Calculated lattice thermal conductivity at 300 K and lattice parameter a for crystals of space group P-43m

Here are 13 crystals of space group P-43m with their lattice thermal conductivity at 300 K and lattice parameter a. The values come from r2SCAN calculations run in the unnamed plane-wave code.

| crystal | lattice thermal conductivity at 300 K (W/(m K)) | a (Å) |
|---|---|---|
| Si5Ge3 | 87.79 | 5.52 |
| ZnCd3S4 | 11.03 | 5.75 |
| In4As3P | 34.81 | 6.06 |
| Cd4TeS3 | 5.98 | 6.05 |
| Zn3CdTe4 | 8.06 | 6.23 |
| Cd4Te3S | 4.00 | 6.39 |
| GaAl3As4 | 47.07 | 5.68 |
| Ga3AlAs4 | 35.03 | 5.67 |
| In4SbAs3 | 14.81 | 6.23 |
| In4Sb3As | 11.93 | 6.45 |
| ZnCd3Te4 | 5.21 | 6.45 |
| Si3Ge5 | 67.79 | 5.58 |
| GaIn3P4 | 53.18 | 5.79 |

There is a rough inverse trend. A higher lattice thermal conductivity at 300 K usually comes with a smaller lattice parameter a. This does not hold for In4As3P and ZnCd3S4, though: the lattice thermal conductivity at 300 K of In4As3P is higher (34.81 W/(m K) compared with 11.03 W/(m K)), yet its lattice parameter a is larger than that of ZnCd3S4 (6.06 Å compared with 5.75 Å).

The highest lattice thermal conductivity at 300 K belongs to Si5Ge3 (87.79 W/(m K)), the lowest to Cd4Te3S (4.00 W/(m K)). For the 5 crystals that contain cadmium, the lattice thermal conductivity at 300 K averages 6.86 W/(m K). The others average 44.05 W/(m K).